This section reports calculated surface energy and mean nearest-neighbour distance for 10 films with (110) faces. All values were obtained with PET-MAD-S 1.6 as implemented in UPET.

| crystal | crystal structure | film | surface energy (J/m²) | mean nearest-neighbour distance (Å) |
|---|---|---|---|---|
| LaB6(110) | Pm-3m | 5.9 Å | 2.805 | 1.863 |
| NbC(110) | rock salt | 12.6 Å | 3.255 | 2.186 |
| Al4CuPt(110) | Cmme | 6.6 Å | 1.296 | 2.452 |
| InP(110) | zinc blende | 6.3 Å | 0.781 | 2.528 |
| MoSi2(110) | I4/mmm | 13.5 Å | 2.184 | 2.542 |
| WSi2(110) | I4/mmm | 11.4 Å | 2.254 | 2.543 |
| WAs2(110) | C2/m | 12.4 Å | 1.193 | 2.546 |
| PbSe(110) | rock salt | 4.3 Å | 0.221 | 2.826 |
| GeSnTe2(110) | P4/mmm | 15.3 Å | 0.198 | 2.952 |
| PbTe(110) | rock salt | 13.6 Å | 0.299 | 3.080 |

Crystals with a larger mean nearest-neighbour distance tend to have a lower surface energy, although the relation is not strict. Not every pair follows the trend, however. WSi2(110) has a larger mean nearest-neighbour distance than Al4CuPt(110), with 2.543 Å compared with 2.452 Å, but its surface energy of 2.254 J/m² is higher than the 1.296 J/m² of Al4CuPt(110). With a mean nearest-neighbour distance of 2.528 Å, InP(110) is close to WSi2(110) (2.543 Å). Their surface energies, however, are clearly different: 0.781 J/m² for InP(110) and 2.254 J/m² for WSi2(110). The highest surface energy in the table belongs to NbC(110) (3.255 J/m²), the lowest to GeSnTe2(110) (0.198 J/m²).